### Crystals that contain nitrogen: calculated volume per atom and band gap

For 8 crystals that contain nitrogen, we calculated the volume per atom and band gap with PBEsol, using Quantum ESPRESSO, and collect the results in the following table.

\begin{tabular}{lrrr}
\hline
crystal & structure & volume per atom (Å³) & band gap (eV) \\
\hline
AlN & P6\_3/mmc & 9.8 & 3.344 \\
Mg3AsN & Pm-3m & 14.9 & 1.451 \\
Y3GaN4 & R-3m & 13.0 & 0.602 \\
Sc3InN4 & P4/mmm & 11.5 & 0.244 \\
In3BN4 & P-43m & 12.3 & 0.000 \\
Zr4HfN5 & I4/mmm & 11.7 & 0.000 \\
Nb2VCN2 & C2 & 10.1 & 0.000 \\
ZrNbN2 & R-3m & 11.1 & 0.000 \\
\hline
\end{tabular}

We find no clear connection between the volume per atom and the band gap for these crystals.

With PBEsol, calculated band gaps tend to be smaller than measured values.